The table below lists the basal-plane thermal expansion coefficient at 300 K, minimum optical phonon frequency, heat capacity at 300 K and Debye temperature of 9 crystals of space group P-3m1. I calculate all values with PET-OMAD-S in UPET.

```
crystal   basal-plane thermal expansion coefficient at 300 K (×10⁻⁶/K)  min. optical phonon at Γ (cm⁻¹)  isobaric heat capacity at 300 K (J/(K·mol of atoms))  elastic Debye temperature (K)
CaCd2Sb2                                                            19                            44.16                                                  25.1                          190.9
CaMg2Bi2                                                            14                            57.94                                                  24.5                          218.1
BaCd2P2                                                             17                            67.19                                                  24.0                          269.6
CaMg2Sb2                                                            11                            77.16                                                  24.1                          281.3
Mg2SnS3                                                             17                            79.11                                                  23.9                          408.2
ZrHf2C3                                                              6                           111.48                                                  19.2                          537.7
RhRu                                                                 6                           124.05                                                  23.5                          497.8
Zr2TaC2N                                                             6                           142.33                                                  18.9                          590.1
TaMoC2                                                               8                           145.91                                                  18.9                          627.1
```

On the whole, the minimum optical phonon frequency rises with the Debye temperature: where the Debye temperature is higher, the minimum optical phonon frequency tends to be higher too. Against this tendency, ZrHf2C3 has a higher Debye temperature than RhRu (537.7 K against 497.8 K) and yet a lower minimum optical phonon frequency (111.48 cm⁻¹ against 124.05 cm⁻¹). The minimum optical phonon frequency ranges from 44.16 cm⁻¹ for CaCd2Sb2 up to 145.91 cm⁻¹ for TaMoC2.